The table below lists the net spin moment per atom and band gap of 8 crystals that contain titanium, calculated with r2SCAN+rVV10 in the unnamed plane-wave code. The geometries were not relaxed in these calculations but taken from an earlier relaxation with PBE. The mean atomic mass is derived from the formula alone and does not come from the calculations. Whether each of these crystals can be made is not settled by such calculations, and several exist only on paper.

| crystal | mean atomic mass (u) | net moment per atom (μB) | band gap (eV) |
|---|---|---|---|
| Y4TiNi3O12 (P-1) | 38.58 | 0.200 | 0.00 |
| TiCo2SnO6 (R3) | 38.04 | 0.600 | 1.13 |
| TiCoO3 (R-3) | 30.96 | 0.600 | 0.95 |
| TiCo2WO8 (Amm2) | 39.80 | 0.667 | 0.88 |
| Ti3Co3SiGe2 (P-6) | 54.86 | 0.183 | 0.00 |
| Y4Ti3NiO12 (P-1) | 37.50 | 0.151 | 0.00 |
| Ti3Co3SiGe2 (P-62c) | 54.86 | 0.182 | 0.00 |
| TiTaMn2O6 (R3) | 43.47 | 0.100 | 0.00 |

- Crystals with a larger net spin moment per atom tend to have a larger band gap as well.
- Comparing TiCo2WO8 with TiCo2SnO6 gives a counterexample. The net spin moment per atom is larger for TiCo2WO8 (0.667 μB against 0.600 μB), while the band gap is smaller (0.88 eV against 1.13 eV).
- The largest net spin moment per atom in the table belongs to TiCo2WO8, at 0.667 μB. The smallest belongs to TiTaMn2O6, at 0.100 μB.
- Averaged over the 5 crystals that contain cobalt, the net spin moment per atom is 0.446 μB. For the others the average is 0.150 μB.